Calculated values of mean nearest-neighbour distance, work function and density of states near the Fermi level are given for 16 films with (001) faces. All calculations were carried out in VASP 6.6.1 at the PBE level.

```
crystal,crystal structure,film,mean nearest-neighbour distance (Å),work function (eV),DOS within 0.2 eV of the Fermi level (states/eV per atom)
NdO(001),rock salt,5.0 Å,2.42,2.416,1.6
ZrTi2N3(001),Immm,18.6 Å,2.12,3.350,0.4
Ti2Sb(001),I4/mmm,22.2 Å,2.78,3.538,0.9
HfP(001),rock salt,7.9 Å,2.53,3.651,0.4
LaSb(001),–,"13 Å, La at the surface",3.23,3.765,0.1
TiNiSi(001),–,"7 Å, Ni at the surface",2.39,3.875,1.1
PtBi2(001),Pa-3,13.7 Å,2.77,4.068,0.4
W(001),–,"14 Å, W at the surface",2.71,4.140,0.8
TiAl2(001),I4_1/amd,12.2 Å,2.73,4.252,0.5
TiVSi4(001),P2/c,6.1 Å,2.45,4.272,0.6
Cu4SnSb(001),–,"12 Å, Sn at the surface",2.62,4.338,0.4
Ga4Ni3(001),C2/m,9.3 Å,2.41,4.373,0.5
MnB(001),Pnma,8.2 Å,1.94,4.787,0.7
Mg2ZnCuO4(001),–,"9 Å, Cu at the surface",2.12,4.809,0.3
S(001),Pm-3m,5.1 Å,2.58,5.602,0.8
Pt(001),fcc,21.8 Å,2.79,5.650,1.9
```

The lowest density of states near the Fermi level was calculated for LaSb(001), 0.1 states/eV per atom, whereas Pt(001) reaches the highest density of states near the Fermi level in the set, 1.9 states/eV per atom. The work functions and densities of states near the Fermi level in the table show no consistent connection. For S(001) and Pt(001), the work functions agree closely (5.602 eV and 5.650 eV), while the density of states near the Fermi level is 0.8 states/eV per atom for the first and 1.9 states/eV per atom for the second.